# Computed values for crystals of space group Cm that contain oxygen: mean nearest-neighbour distance, shear modulus and bulk modulus

Calculated with PET-OMat-S in UPET, the mean nearest-neighbour distance, shear modulus and bulk modulus of 17 crystals of space group Cm that contain oxygen are set out below.

```
crystal       mean nearest-neighbour distance (Å)  shear modulus (GPa)  bulk modulus (GPa)
MnCdO2                                      2.122                22.54                  97
NaLiNbO2                                    2.118                34.67                  72
MnZn2Cd3O6                                  2.070                24.69                 104
MgZn2Cd2CoO6                                2.033                30.50                 110
MgCd2Co3O6                                  2.032                27.45                 111
MgZnCd2Co2O6                                2.031                28.68                 110
Mn2BiSbO6                                   2.012                35.85                  76
HfIn2WO7                                    2.001                29.30                 104
Ti2BiSbO6                                   1.985                28.94                  57
CdCu4O5                                     1.981                15.65                  95
HfW2SnN4O4                                  1.957                63.51                 190
Ta3SbN4O4                                   1.954                71.93                 209
HfIn2GeO7                                   1.904                38.90                 117
HfVO4                                       1.899                51.27                 137
TaNbAl2O8                                   1.880                77.80                 177
TaAl2SbO8                                   1.877                77.37                 173
Ti3VO8                                      1.840                56.89                 165
```

On the whole, a larger mean nearest-neighbour distance goes with a lower shear modulus. Compare NaLiNbO2 with CdCu4O5: the mean nearest-neighbour distance is 2.118 Å for NaLiNbO2 and 1.981 Å for CdCu4O5, so larger for NaLiNbO2, whereas the shear modulus of NaLiNbO2, 34.67 GPa, is higher than that of CdCu4O5, 15.65 GPa. Averaged over the 3 crystals that contain tantalum, the shear modulus is 75.70 GPa. For the others the mean is 34.92 GPa.